### Calculated density and volume per atom of crystals of space group R-3m that contain selenium

The table lists the density and volume per atom of 17 crystals of space group R-3m that contain selenium, as calculated with PBEsol in the unnamed code. The mean atomic mass is derived from the chemical formula rather than from the calculations.

| crystal | density (g/cm³) | mean atomic mass (u) | volume per atom (Å³) |
|---|---|---|---|
| Pb8Te4SeS3 | 8.20 | 146.4 | 29.67 |
| SnPb4Se5 | 7.97 | 134.2 | 27.97 |
| Ag4Se3 | 7.91 | 95.5 | 20.05 |
| VAgSe2 | 6.95 | 79.2 | 18.93 |
| InAgSeS | 6.79 | 83.4 | 20.39 |
| MgCd3Se4 | 6.45 | 84.7 | 21.82 |
| GeSb2Se4 | 6.40 | 90.3 | 23.42 |
| LiErSe2 | 6.30 | 83.0 | 21.89 |
| Ga2HgSe2 | 6.29 | 99.6 | 26.28 |
| Sn8Te4SeS3 | 6.18 | 102.2 | 27.44 |
| GeSnSe2 | 6.08 | 87.3 | 23.84 |
| Ge8Te4SeS3 | 5.82 | 79.2 | 22.59 |
| LiVSe2 | 5.03 | 54.0 | 17.82 |
| NaVSe2 | 4.75 | 58.0 | 20.25 |
| CsTe2Se6 | 4.63 | 95.8 | 34.33 |
| NaYSe2 | 4.50 | 67.5 | 24.92 |
| NaScSe2 | 4.18 | 56.5 | 22.43 |

The volume per atom ranges from 17.82 Å³ for LiVSe2 to 34.33 Å³ for CsTe2Se6. Where the volume per atom is larger, the mean atomic mass is usually higher too. Not all crystals follow this pattern. For NaYSe2, the volume per atom is 24.92 Å³ and thus larger than the 20.05 Å³ of Ag4Se3, while the mean atomic mass of NaYSe2 (67.5 u) is lower than that of Ag4Se3 (95.5 u). Averaged over the 4 crystals that contain tellurium, the volume per atom is 28.51 Å³. The remaining crystals average 22.31 Å³. The volume per atom increases steadily down the group in the series Ge8Te4SeS3 22.59 Å³, Sn8Te4SeS3 27.44 Å³, Pb8Te4SeS3 29.67 Å³, in which only one element is varied. A similar volume per atom, 20.05 Å³ for Ag4Se3 and 20.25 Å³ for NaVSe2, is accompanied by a clearly different mean atomic mass: 95.5 u and 58.0 u respectively.

Some of these crystals exist only on paper, and whether all of them can be made is not shown by calculations of this kind.